**Crystals that contain antimony: effective electron mass, volume per atom and density**

Below are the effective electron mass, volume per atom and density of 11 crystals that contain antimony. They come from PW91 calculations in SIESTA 5.4.2.

```
crystal            electron mass (mₑ)  volume per atom (Å³)  density (g/cm³)
Al7Sb4P3 (R3m)                   0.16                  26.3              3.5
Al3Sb2As (I-4m2)                 0.10                  28.2              3.9
CsSbF6 (R-3)                     1.04                  19.1              4.0
Al2GaSb2As (Pm)                  0.04                  28.2              4.3
ScGaSb2 (P3m1)                   0.07                  33.3              4.5
Ga4SbAsP2 (I-4)                  0.04                  23.9              4.7
LiCr4SbO8 (I-4m2)                0.83                  11.4              4.9
B7Sb4P3 (R3m)                    0.38                  15.8              4.9
ScAlSb2O6 (C2/m)                 0.22                  12.8              5.3
YSbO4 (P2/c)                     0.42                  13.0              5.8
Y2TaSbO8 (P2)                    1.05                  12.7              6.6
```

A trend links the two properties. When the effective electron mass is larger, the volume per atom is usually smaller. Compare CsSbF6 with ScAlSb2O6. The effective electron mass of CsSbF6 is larger, at 1.04 mₑ against 0.22 mₑ. But its volume per atom is larger, at 19.1 Å³ against 12.8 Å³. The mean effective electron mass is 0.05 mₑ among the 3 crystals that contain gallium and 0.53 mₑ among the remaining ones.